This table covers 11 crystals of space group Pmmm. Their longitudinal speed of sound, mean nearest-neighbour distance and density were obtained from calculations with PET-OMAD-S in UPET.

```
crystal      longitudinal speed of sound (km/s)  mean nearest-neighbour distance (Å)  density (g/cm³)
ScHfB4                                      7.9                                 2.03              7.6
GaCdCu                                      3.9                                 2.55              7.7
Ti3VSi2Ge2                                  5.5                                 2.56              5.7
Ti3TaSi2Ge2                                 5.3                                 2.59              7.2
Ti7TaSi8                                    6.2                                 2.60              5.4
Ti3NbSi2Ge2                                 5.7                                 2.60              6.0
TiTaCu2                                     4.6                                 2.67             10.5
Hf2SiGe                                     4.1                                 2.71             10.7
Ta2AlCu                                     4.5                                 2.72             12.2
LiLaCdSbAs                                  3.5                                 2.86              6.5
Sn3Pb3Te5S                                  3.1                                 3.10              7.3
```

- Among the crystals listed, ScHfB4 has the highest longitudinal speed of sound, at 7.9 km/s, and Sn3Pb3Te5S the lowest longitudinal speed of sound, at 3.1 km/s.
- Where the longitudinal speed of sound is higher, the mean nearest-neighbour distance is usually smaller.
- Take Ti7TaSi8 and GaCdCu. The longitudinal speed of sound of Ti7TaSi8 is higher, 6.2 km/s against 3.9 km/s, but its mean nearest-neighbour distance, 2.60 Å, is larger than that of GaCdCu, 2.55 Å.
- Moving down the group in the series Ti3VSi2Ge2 5.5 km/s, Ti3NbSi2Ge2 5.7 km/s, Ti3TaSi2Ge2 5.3 km/s alters the longitudinal speed of sound without a consistent rise or fall.